## Results for crystals that contain lithium: minimum direct gap and effective electron mass

The minimum direct gap and effective electron mass of 9 crystals that contain lithium were obtained from PW91 calculations performed with FLEUR and are collected in the table. The calculations were based on structures relaxed in advance with PBE. The mean atomic mass is not a result of the calculations but follows directly from the chemical formula. The possibility of making all of these crystals is not shown by these calculations, and some of the crystals exist only on paper.

```
crystal               minimum direct gap (eV)  electron mass (mₑ)  mean atomic mass (u)
Li3Bi (P6_3/mmc)                          0.9                0.28                    57
LiAg3I4 (C2/m)                            1.3                0.34                   105
Li4AsH (I4_1/a)                           1.4                0.32                    17
LiAg3Cl4 (C2/m)                           1.5                0.31                    59
Li4PH (I4_1/a)                            1.7                0.35                    10
LiAgCl2 (Pmn2_1)                          2.4                0.44                    46
SrLi4Te2Br2 (P4/mmm)                      2.4                0.30                    59
Li2TaNbO6 (P4/m)                          2.4                0.46                    38
SrLi4S2Br2 (P4/mmm)                       2.7                0.66                    38
```

The extremes of the effective electron mass are given by SrLi4S2Br2 with 0.66 mₑ at the upper end and by Li3Bi with 0.28 mₑ at the lower end. A tendency is observed for the minimum direct gap to be larger where the effective electron mass is larger. A departure from this tendency is seen for LiAg3I4 and SrLi4Te2Br2. Although the effective electron mass of LiAg3I4 (0.34 mₑ) is larger than that of SrLi4Te2Br2 (0.30 mₑ), its minimum direct gap is smaller, at 1.3 eV against 2.4 eV.